### Elastic constant C13, elastic constant C33 and Young's modulus calculated for crystals of space group R3m

The values in the table were obtained from SevenNet-l3i5 calculations in SevenNet and cover the elastic constant C13, elastic constant C33 and Young's modulus of 12 crystals of space group R3m.

\begin{tabular}{lrrr}
\hline
crystal & C13 (GPa) & C33 (GPa) & Young's modulus (GPa) \\
\hline
NbSi7C8 & 92.2 & 408 & 262.19 \\
ZrSi7C8 & 81.3 & 408 & 150.51 \\
TaNbCo9Mo & 164.5 & 350 & 173.00 \\
Co2NiRu2 & 64.5 & 311 & 199.13 \\
TiNbSiC & 127.7 & 258 & 180.10 \\
HfPbO2F2 & 65.7 & 147 & 102.56 \\
Al2TeC & 24.2 & 113 & 71.51 \\
In2Pd3PCl & 42.3 & 108 & 52.47 \\
MgHg3Se2S2 & 31.3 & 74 & 38.52 \\
Cd5Se4S & 32.9 & 74 & 38.98 \\
Re3MoTe4S4 & 36.8 & 63 & 41.38 \\
MgPbTeSe & 30.1 & 59 & 50.83 \\
\hline
\end{tabular}

The elastic constant C33 and the Young's modulus mostly rose together: crystals with a higher elastic constant C33 generally showed a higher Young's modulus. ZrSi7C8 did not follow this tendency. Its elastic constant C33 was higher than that of Co2NiRu2 (408 GPa against 311 GPa), yet its Young's modulus was lower, at 150.51 GPa against 199.13 GPa. MgHg3Se2S2 and MgPbTeSe were a further exception: MgHg3Se2S2 had the higher elastic constant C33 of the two (74 GPa against 59 GPa), yet its Young's modulus was lower than that of MgPbTeSe (38.52 GPa against 50.83 GPa). We compared the 3 crystals that contain silicon with the rest: their mean elastic constant C33 was 358 GPa, compared with 144 GPa for the others. Whether all of these crystals can be made was not settled by these calculations. Some of them exist only on paper.